**Calculated formation energy and mean nearest-neighbour distance of crystals that contain silicon**

The data cover 17 crystals that contain silicon. Their formation energy and mean nearest-neighbour distance were computed in VASP at the PBE level. The mean atomic mass is not a result of the calculations. It follows from the formula.

| crystal | structure | mean atomic mass (u) | formation energy (eV/atom) | mean nearest-neighbour distance (Å) |
|---|---|---|---|---|
| Li4SiCO6 | C2 | 13.7 | −2.0396 | 1.623 |
| Na6SiTe | P-6m2 | 36.7 | −0.2626 | 2.948 |
| ZrSiGe2O8 | P3 | 32.7 | −2.2974 | 1.718 |
| SiGeSn2 | Pmm2 | 84.5 | 0.1181 | 2.586 |
| Zr3Mo3Si2C4 | P-3m1 | 55.5 | −0.4952 | 2.281 |
| Hf2Si3Ge5 | R3m | 80.4 | 0.2153 | 2.481 |
| Ni2Pd2SiGe | P-6 | 71.8 | −0.5357 | 2.401 |
| InAgSi2O6 | I-42m | 37.5 | −1.6504 | 1.931 |
| SrAgSi3 | I4mm | 55.9 | −0.1940 | 2.696 |
| TaWSiC | R3m | 101.2 | −0.1367 | 2.281 |
| Si2Ge7Sn | R3m | 68.3 | 0.0525 | 2.485 |
| Si4Ge3Sn | Pm-3m | 56.1 | 0.4053 | 2.680 |
| HfSi2N4 | I-42d | 41.5 | −1.1446 | 1.795 |
| SiGeSn | P3m1 | 73.1 | 0.1015 | 2.511 |
| Zn3SiO5 | P4/nmm | 33.8 | −1.7990 | 1.812 |
| CaZrSi2Sn2 | Imm2 | 70.8 | −0.1446 | 2.747 |
| K2CdSiSe4 | I-4 | 66.8 | −0.8616 | 2.626 |

Among these crystals, the formation energy is highest for Si4Ge3Sn (0.4053 eV/atom). It is lowest for ZrSiGe2O8 (−2.2974 eV/atom). As a rule, a higher mean atomic mass comes with a higher formation energy. The trend is clear but not strict. TaWSiC and Si4Ge3Sn form an exception. The mean atomic mass of TaWSiC is 101.2 u, against 56.1 u for Si4Ge3Sn. The formation energy of TaWSiC is −0.1367 eV/atom, which is lower than the 0.4053 eV/atom of Si4Ge3Sn. Likewise, Ni2Pd2SiGe runs against the tendency when compared with SrAgSi3. Its mean atomic mass of 71.8 u is higher than the 55.9 u of SrAgSi3. Its formation energy of −0.5357 eV/atom is lower than the −0.1940 eV/atom of SrAgSi3. The 4 crystals that contain oxygen have a mean formation energy of −1.9466 eV/atom. The other crystals have a mean of −0.2217 eV/atom.